## Crystals that contain scandium, mean nearest-neighbour distance, maximum atomic spin moment and density

Calculated values, PBE in VASP: mean nearest-neighbour distance, maximum atomic spin moment and density for 7 crystals that contain scandium, one row per crystal. The mean atomic mass is not a result of the calculations. It follows from the formula.

```json
[
  {"crystal": "ScCoPd", "structure": "Imma", "mean nearest-neighbour distance (Å)": 2.6241, "mean atomic mass (u)": 70, "max. spin moment of an atom (μB)": 1.2, "density (g/cm³)": 7.44},
  {"crystal": "Sc2Co2SiSn", "structure": "Fmm2", "mean nearest-neighbour distance (Å)": 2.5486, "mean atomic mass (u)": 59, "max. spin moment of an atom (μB)": 0.1, "density (g/cm³)": 6.01},
  {"crystal": "ScCoSi", "structure": "Pnma", "mean nearest-neighbour distance (Å)": 2.4584, "mean atomic mass (u)": 44, "max. spin moment of an atom (μB)": 0.0, "density (g/cm³)": 4.99},
  {"crystal": "ScCr5Sn2C2", "structure": "I4/mmm", "mean nearest-neighbour distance (Å)": 2.1953, "mean atomic mass (u)": 57, "max. spin moment of an atom (μB)": 1.9, "density (g/cm³)": 6.88},
  {"crystal": "Sc2MnFeO6", "structure": "R3", "mean nearest-neighbour distance (Å)": 1.9897, "mean atomic mass (u)": 30, "max. spin moment of an atom (μB)": 3.6, "density (g/cm³)": 4.51},
  {"crystal": "Sc2GaFe3", "structure": "P6_3/mmc", "mean nearest-neighbour distance (Å)": 2.5838, "mean atomic mass (u)": 55, "max. spin moment of an atom (μB)": 1.6, "density (g/cm³)": 6.15},
  {"crystal": "Ca2ScRuO6", "structure": "R-3", "mean nearest-neighbour distance (Å)": 2.0513, "mean atomic mass (u)": 32, "max. spin moment of an atom (μB)": 2.0, "density (g/cm³)": 4.36}
]
```

Where the maximum atomic spin moment is larger, the mean nearest-neighbour distance is usually smaller. The rule is not strict. ScCoPd and ScCoSi do not fit the trend: maximum atomic spin moment 1.2 μB against 0.0 μB, yet mean nearest-neighbour distance 2.6241 Å against 2.4584 Å, so the mean nearest-neighbour distance of ScCoPd is larger. The maximum atomic spin moment runs from 0.0 μB for ScCoSi up to 3.6 μB for Sc2MnFeO6. Averaged over the 3 crystals that contain cobalt, the maximum atomic spin moment is 0.4 μB. For the rest it is 2.3 μB.